For 14 crystals of space group P-42m, the band gaps were calculated with r2SCAN, using VASP. The results are collected in the table that follows. The crystal structures used here had previously been relaxed with PBE. No calculation was needed for the mean atomic mass, which is fixed by the composition of each crystal.

| crystal | mean atomic mass (u) | band gap (eV) |
|---|---|---|
| Zr2HfTiO8 | 44.73 | 3.8 |
| Zr2HfTiSe8 | 86.71 | 0.5 |
| ZrTiGe2O8 | 34.36 | 1.9 |
| Zn2CdHgSe4 | 94.96 | 0.7 |
| NaLi2TiCuSe4 | 51.57 | 1.8 |
| Al5Ga2InN8 | 31.33 | 2.9 |
| CaZn6CdS8 | 50.08 | 2.4 |
| Cd3Hg3P4 | 106.29 | 0.0 |
| MgZn6CdS8 | 49.09 | 2.5 |
| Zn3Cd3P4 | 65.73 | 0.0 |
| Cd3Cu3P4 | 65.18 | 0.0 |
| Zr2HfTiS8 | 55.44 | 0.9 |
| NaLi2HfCuSe4 | 66.09 | 2.5 |
| SiGePb2C4 | 70.39 | 0.9 |

- Broadly speaking, mean atomic mass and band gap move in opposite directions in this table.
- The tendency does not hold everywhere. For NaLi2HfCuSe4, the mean atomic mass is 66.09 u, above the 51.57 u of NaLi2TiCuSe4, but the band gap of NaLi2HfCuSe4, 2.5 eV, is larger than that of NaLi2TiCuSe4, 1.8 eV.
- In the series Zr2HfTiO8 3.8 eV, Zr2HfTiS8 0.9 eV, Zr2HfTiSe8 0.5 eV, only one element changes, moving down a group of the periodic table, and the band gap falls at every step.